**Crystals that contain molybdenum: maximum zone-centre phonon frequency without LO shift and Debye temperature**

Here, 17 crystals that contain molybdenum are listed with their maximum zone-centre phonon frequency without LO shift and Debye temperature. Each value was computed with PBEsol in the unnamed plane-wave code.

```
crystal             max. phonon at Γ, no LO shift (cm⁻¹)  elastic Debye temperature (K)
HfTiMo2N4 (P2/m)                                     641                          710.2
TiNbMoC2 (R3m)                                       641                          632.3
TiMoN (Imma)                                         639                          568.8
HfTi2MoN4 (P4mm)                                     622                          620.0
Zr2TiMoN4 (P3m1)                                     567                          659.9
W2MoN3 (P-6m2)                                       503                          534.6
ZrTaMoSi6 (P2)                                       412                          611.8
TaWMoP3 (R3)                                         410                          493.6
AlMo3 (Immm)                                         374                          467.5
AlCu2Mo3 (P4/mmm)                                    354                          359.7
TiNbAlMo (F-43m)                                     331                          360.9
NbPtMo2 (P4_2/mmc)                                   319                          367.6
NbWMo2 (P2/m)                                        262                          410.4
Ta4WMo5 (P4/mmm)                                     258                          358.4
TiTaIrMo (F-43m)                                     250                          396.1
TaW2Mo (P4mm)                                        248                          365.6
Zr3Mo2 (R-3m)                                        210                          310.8
```

The Debye temperature ranges from 310.8 K for Zr3Mo2 to 710.2 K for HfTiMo2N4. The columns for maximum zone-centre phonon frequency without LO shift and Debye temperature show a trend. The Debye temperature mostly increases as the maximum zone-centre phonon frequency without LO shift increases. One exception can be seen when AlCu2Mo3 is compared with TiTaIrMo. AlCu2Mo3 has the higher maximum zone-centre phonon frequency without LO shift, 354 cm⁻¹ against 250 cm⁻¹. But its Debye temperature is lower, 359.7 K against 396.1 K. I split the table into two groups. The 5 crystals that contain nitrogen have a mean Debye temperature of 618.7 K. For the rest, the mean is 427.9 K.

We should keep one limit in mind. These calculations cannot tell whether each crystal can actually be made. Some are only known on paper.